Each row of the table is one of 12 crystals that contain carbon. The columns give the band gap and effective hole mass. All entries were obtained with PBEsol in VASP 6.6.1.

```
crystal              band gap (eV)  hole mass (mₑ)
Li6SeC (R-3m)                 0.32            0.43
Si6GeSn3C2 (P3)               0.51            0.34
Si3PbC4 (Amm2)                0.55            0.38
ZrSi7C8 (P3m1)                0.81            0.90
Cs2Rb2CuIrC4 (P3m1)           0.83            0.64
Cs4CuRhC4 (P-3m1)             0.98            0.74
CuCSN (P6_3mc)                1.89            0.72
GeC (wurtzite)                2.27            0.46
Ca2CdC3N6 (C2/m)              2.93            1.08
KPCO (R3m)                    3.27            1.52
KLaC2O6 (Cm)                  4.09            2.92
SiC3O8 (C2)                   6.58            1.79
```

- The effective hole mass ranges from 0.34 mₑ for Si6GeSn3C2 to 2.92 mₑ for KLaC2O6.
- Crystals with a larger band gap mostly have a larger effective hole mass as well.
- GeC does not fit this pattern when set beside ZrSi7C8. Its band gap is larger, 2.27 eV against 0.81 eV. Its effective hole mass is smaller, 0.46 mₑ against 0.90 mₑ.
- The mean effective hole mass is 2.08 mₑ for the 3 crystals that contain oxygen. For the rest it is 0.63 mₑ.

The results do not establish that all of these crystals can be made. Several may exist only on paper.